### Table of mean nearest-neighbour distance and density for crystals that contain lanthanum

Calculations with PET-OMat-S in UPET gave mean nearest-neighbour distance and density for 15 crystals that contain lanthanum. The table collects the results. No calculation enters the mean atomic mass. It is fixed by the composition.

| crystal | mean nearest-neighbour distance (Å) | density (g/cm³) | mean atomic mass (u) |
|---|---|---|---|
| Li3LaMn2 (P6/mmm) | 2.81 | 3.74 | 44.9 |
| LaCeMg2 (Heusler) | 3.39 | 4.55 | 81.9 |
| NaLaAsI (P4/mmm) | 3.09 | 4.76 | 90.9 |
| LaGdB8C4 (I4/mmm) | 1.77 | 5.48 | 30.8 |
| La2MnFeSi2 (P-4m2) | 2.58 | 5.96 | 74.1 |
| La2MgTiO6 (R-3) | 2.07 | 5.96 | 44.6 |
| La4MnFe3Si4 (P-4m2) | 2.58 | 6.02 | 74.2 |
| La2TiNiO6 (Fm-3m) | 2.11 | 6.58 | 48.0 |
| La2TiGaO6 (P4/mmm) | 2.12 | 6.67 | 49.1 |
| LaMn2Ge2 (I4/mmm) | 2.59 | 7.17 | 78.8 |
| LaCoCuGe2 (I-4m2) | 2.59 | 7.55 | 81.3 |
| LaZnTlMoO6 (F-43m) | 2.13 | 7.63 | 60.1 |
| La3Rh2 (R-3) | 2.93 | 7.71 | 124.5 |
| LaBi3 (Cu3Au type) | 3.55 | 10.04 | 191.5 |
| La2AuPt (Amm2) | 3.08 | 10.39 | 167.5 |

The mean nearest-neighbour distance is largest for LaBi3 (3.55 Å). It is smallest for LaGdB8C4 (1.77 Å). The table shows a tendency. As the mean atomic mass grows, the mean nearest-neighbour distance mostly grows as well. Compare La2MnFeSi2 with Li3LaMn2. The mean atomic mass of La2MnFeSi2 is higher: 74.1 u against 44.9 u. The mean nearest-neighbour distance of La2MnFeSi2 is smaller: 2.58 Å against 2.81 Å. The tendency also fails for La3Rh2 and LaCeMg2. La3Rh2 has the higher mean atomic mass, with 124.5 u compared with 81.9 u. Its mean nearest-neighbour distance of 2.93 Å is nonetheless smaller than the value of 3.39 Å for LaCeMg2. The mean atomic mass hardly separates Li3LaMn2 (44.9 u) from La2MgTiO6 (44.6 u). The mean nearest-neighbour distance does, at 2.81 Å against 2.07 Å.